The table below lists the defect formation energy, outward shift of the neighbours and maximum shift of a host atom of 6 point defects in crystals that contain nitrogen, calculated with PET-OMat-S+D3(BJ) in UPET.

| crystal | crystal structure | defect | defect formation energy (eV) | mean outward shift of neighbours (Å) | max. shift of a host atom (Å) |
|---|---|---|---|---|---|
| Si9Ge3N16 | P1 | Ge-on-Si antisite (site 9 of 9), cell of 28 atoms | 2.591 | 0.083 | 0.09 |
| Si3Ge3N8 | R3 | Si-on-Ge antisite, cell of 28 atoms | −2.509 | −0.091 | 0.10 |
| YSc2InN4 | I-4m2 | Y vacancy, cell of 31 atoms | 9.136 | 0.074 | 0.12 |
| Al3InN4 | P-43m | Al-on-In antisite, cell of 32 atoms | −3.260 | −0.196 | 0.20 |
| Si3N4 | I-43d | Si-on-N antisite, cell of 28 atoms | 9.638 | 0.291 | 0.31 |
| Al5InN6 | Cm | N vacancy (site 6 of 6), cell of 35 atoms | 3.530 | −0.025 | 0.32 |

On the whole, the defect formation energy is higher where the outward shift of the neighbours is larger, though the tendency is not strict. Comparing the Ge-on-Si antisite in Si9Ge3N16 with the Y vacancy in YSc2InN4 gives a counterexample. The outward shift of the neighbours is larger for the Ge-on-Si antisite in Si9Ge3N16 (0.083 Å against 0.074 Å), while the defect formation energy is lower (2.591 eV against 9.136 eV). Of the crystals in the table, the Si-on-N antisite in Si3N4 has the highest defect formation energy (9.638 eV) and the Al-on-In antisite in Al3InN4 the lowest (−3.260 eV). The defects are neutral, and their energies refer to atoms exchanged with the pure elements.